**How crystals that contain magnesium compare in bulk modulus and density**

The bulk modulus and density of 10 crystals that contain magnesium fill the table below. None of these numbers is measured. UPET computes them all with PET-OMat-S.

```
crystal,bulk modulus (GPa),density (g/cm³)
MgPb2SeS2 (P-3m1),54.06,6.511
LiMgPdSn (P4_222),62.72,6.037
Y4MgScRu2 (R-3m),68.87,5.706
Mg3Hg3SeS5 (Cm),50.28,4.947
MgZn3Si2Ge2N8 (P1),171.24,4.942
MgCdSnS3 (P3m1),63.94,4.569
MgZnO2 (P-4m2),120.35,4.099
SrMg2AsP (P3m1),50.12,3.284
SrYMg4 (P6_3mc),33.07,2.685
CaMgB8 (Pmn2_1),149.34,2.653
```

Knowing the density of a crystal here tells us little about its bulk modulus. The highest density belongs to MgPb2SeS2 (6.511 g/cm³) and the lowest to CaMgB8 (2.653 g/cm³).

Whether every one of these crystals can be made is a question such calculations leave open. Some exist only on paper.